For each of 10 indium-doped crystals that contain tellurium, the table gives the maximum gap near the Fermi level and distance to the site's neighbours as calculated with PBEsol in the unnamed plane-wave code.

| crystal | crystal structure | defect | max. gap near the Fermi level (eV) | mean distance to neighbours (Å) |
|---|---|---|---|---|
| MgCd3Te4 | R3m | In-doped, cell of 32 atoms | 0.71 | 2.90 |
| Pb5Te3Se2 | R-3m | In-doped, cell of 30 atoms | 0.24 | 3.00 |
| Cd4HgTe5 | I-4 | In-doped, cell of 30 atoms | 0.22 | 2.86 |
| Pb5TeSeS3 | R3m | In-doped, cell of 40 atoms | 0.23 | 2.75 |
| Mg2Zn4Te3S3 | Cm | In-doped, cell of 36 atoms | 0.71 | 2.68 |
| SnSb2Te4 | – | In-doped, sheet, cell of 28 atoms | 0.27 | 3.08 |
| Cd2TeS | P3m1 | In-doped, +3% biaxial strain in the (0001) plane, cell of 36 atoms | 0.33 | 2.75 |
| Zn2AlCuTe4 | I-42m | In-doped, cell of 40 atoms | 1.02 | 2.79 |
| ZnCd2Te3 | Imm2 | In-doped, cell of 30 atoms | 0.58 | 2.91 |
| Mg2CdHgTe4 | P3m1 | In-doped, cell of 32 atoms | 0.55 | 2.89 |

The largest maximum gap near the Fermi level belongs to In-doped Zn2AlCuTe4 and the smallest maximum gap near the Fermi level to In-doped Cd4HgTe5. No clear link between the distance to the site's neighbours and the maximum gap near the Fermi level appears in these data.